## Values of density and volume per atom in crystals that contain arsenic

The following table gives calculated density and volume per atom for 12 crystals that contain arsenic. The calculations used PBEsol as implemented in Quantum ESPRESSO. Unlike the other columns, the mean atomic mass derives from the formula rather than from the calculations.

| crystal | structure | density (g/cm³) | mean atomic mass (u) | volume per atom (Å³) |
|---|---|---|---|---|
| Ga4In2Sb4AsP | P3m1 | 5.5 | 92 | 27.91 |
| Al4InSb2As3 | Cm | 4.4 | 69 | 26.29 |
| GaIn4As3P2 | R3m | 5.2 | 82 | 25.98 |
| AlInAs2 | Pmn2_1 | 4.8 | 73 | 25.34 |
| Ga2In2As3P | P3m1 | 5.2 | 78 | 24.72 |
| Mg4As2Te | P4/mmm | 3.6 | 54 | 24.67 |
| V3Al3As8 | R3 | 4.1 | 60 | 24.33 |
| Ga4SbAs2P | P-42m | 5.2 | 73 | 23.39 |
| Al3As2P | I-4m2 | 3.3 | 44 | 22.04 |
| GaInAsN | I2_12_12_1 | 6.2 | 68 | 18.37 |
| Mn3Cu3Sb2As | P3m1 | 7.3 | 75 | 17.07 |
| B3AsPN | Cm | 4.1 | 25 | 10.32 |

A higher mean atomic mass tends to go with a higher density, although not in every case. One departure from the trend concerns GaIn4As3P2 and GaInAsN. The mean atomic mass is 82 u for GaIn4As3P2 and 68 u for GaInAsN, while the density is 5.2 g/cm³ and 6.2 g/cm³ respectively, so the density of GaIn4As3P2 is lower. GaIn4As3P2 is less dense than GaInAsN despite its heavier atoms. Each atom occupies more space, 25.98 Å³ compared with 18.37 Å³, and this accounts for the difference. Of the entries, 4 contain aluminium. Their density averages 4.2 g/cm³, against 5.3 g/cm³ for the others.